# Computed work function and surface energy of films that contain thorium

For 17 films that contain thorium, the work function and surface energy were calculated at the PBEsol level in the unnamed code. The results are tabulated below.

| crystal | crystal structure | film | work function (eV) | surface energy (J/m²) |
|---|---|---|---|---|
| ThAg2(11-20) | P6/mmm | 7.2 Å | 3.8 | 1.498 |
| Th2Al(101) | I4/mcm | 9.0 Å | 3.4 | 1.395 |
| ThCd2(11-20) | P6/mmm | 15.1 Å | 4.0 | 1.128 |
| ThLuAl6(11-20) | P-6m2 | 12.6 Å | 3.9 | 1.478 |
| Th3Y(111) | Cu3Au type | 11.5 Å | 3.7 | 1.099 |
| ThRu2Ge2(100) | I4/mmm | 8.5 Å | 4.3 | 2.038 |
| ThSbTe(100) | P4/nmm | 4.4 Å | 4.4 | 0.787 |
| ThRhSi3(100) | I4mm | 4.2 Å | 4.4 | 1.512 |
| ThPb(11-20) | R-3m | 5.2 Å | 3.3 | 1.076 |
| ThB12(001) | Fm-3m | 11.3 Å | 5.0 | 3.742 |
| ThPd2H2(11-20) | P6/mmm | 4.6 Å | 4.5 | 1.123 |
| ThGe2(110) | I4_1/amd | 7.1 Å | 3.9 | 1.009 |
| ThRu2B2(001) | Fddd | 5.0 Å | 3.3 | 2.429 |
| ThInNi(10-10) | P-62m | 18.8 Å | 3.2 | 1.568 |
| ThTl3(111) | Cu3Au type | 8.2 Å | 3.8 | 0.860 |
| ThSb(001) | rock salt | 18.9 Å | 3.5 | 0.712 |
| ThCoSi3(100) | I4mm | 8.3 Å | 3.9 | 1.564 |

The surface energy did not follow the work function in any evident way. ThB12(001) came out with the highest surface energy, 3.742 J/m². At the other end, ThSb(001) gave 0.712 J/m².